This entry records ionisation energy, band gap and electron affinity for 15 films with (11-20) faces. None of the values are measured: each comes from a TPSS calculation in VASP. Before these calculations, all structures were relaxed with PBEsol.

```
crystal            crystal structure                     film  ionisation energy (eV)  band gap (eV)  electron affinity (eV)
BN(11-20)                   wurtzite                   12.7 Å                    6.66            4.2                     2.5
AlGaO3(11-20)                    R3m                    6.2 Å                    6.80            2.6                     4.2
MgCd2S3(11-20)                  P3m1                    8.2 Å                    6.19            2.4                     3.8
Ag2IBr(11-20)                    R3m                    8.9 Å                    5.91            1.9                     4.0
InGaZnO4(11-20)                  R3m                    8.3 Å                    6.03            1.5                     4.5
ScInN2(11-20)                   P3m1                    7.1 Å                    4.50            1.4                     3.1
Ga3AlAs4(11-20)                 P3m1                   10.0 Å                    5.20            1.3                     3.9
Pb2SeS(11-20)                   P3m1                    8.4 Å                    4.39            0.9                     3.5
CsKPtC2(11-20)                     –  10 Å, Cs at the surface                    1.74            0.9                     0.9
SrMg2Bi2(11-20)                P-3m1                    9.6 Å                    4.00            0.9                     3.1
RbKPtC2(11-20)                     –  10 Å, Rb at the surface                    1.84            0.8                     1.1
K2PtC2(11-20)                      –   10 Å, K at the surface                    2.12            0.6                     1.5
Ge4SnTe4Se(11-20)                R3m                    6.3 Å                    4.68            0.4                     4.2
AlGaIn3As5(11-20)                R3m                    6.3 Å                    5.02            0.4                     4.6
KNaPtC2(11-20)                     –  10 Å, Na at the surface                    3.08            0.3                     2.8
```

For electron affinity, the extremes are AlGaIn3As5(11-20) at 4.6 eV and CsKPtC2(11-20) at 0.9 eV, the former being the largest and the latter the smallest in the set. By and large, the electron affinity rises with the ionisation energy. Crystals whose ionisation energy is higher tend to have an electron affinity that is larger. BN(11-20) goes against this: its ionisation energy is higher than that of Ge4SnTe4Se(11-20) (6.66 eV against 4.68 eV), yet its electron affinity is smaller (2.5 eV against 4.2 eV). The 4 crystals that contain carbon have a mean electron affinity of 1.6 eV, against 3.8 eV for the others.